## Calculated band gap, mean nearest-neighbour distance and formation energy of crystals that contain osmium

The band gap, mean nearest-neighbour distance and formation energy of 6 crystals that contain osmium appear in the table that follows. They come from calculations with PW91, carried out in VASP. The mean atomic mass listed here is fixed by the formula and is not part of the computed data.

| crystal | band gap (eV) | mean nearest-neighbour distance (Å) | formation energy (eV/atom) | mean atomic mass (u) |
|---|---|---|---|---|
| OsSe2 (rutile) | 0.000 | 2.472 | 0.009 | 116.1 |
| OsS2 (rutile) | 0.000 | 2.341 | -0.199 | 84.8 |
| OsO2 (rutile) | 0.000 | 1.974 | -0.981 | 74.1 |
| Sr2OsH6 (Fm-3m) | 2.393 | 1.954 | -0.600 | 41.3 |
| SrCaOsH6 (F-43m) | 2.534 | 1.935 | -0.602 | 36.0 |
| Ca2OsH6 (Fm-3m) | 2.665 | 1.914 | -0.627 | 30.7 |

Crystals with a larger band gap tend, on the whole, to have a smaller mean nearest-neighbour distance. Taking the 3 crystals that contain hydrogen on their own, we find a mean band gap of 2.531 eV. For the remainder the mean is 0.000 eV.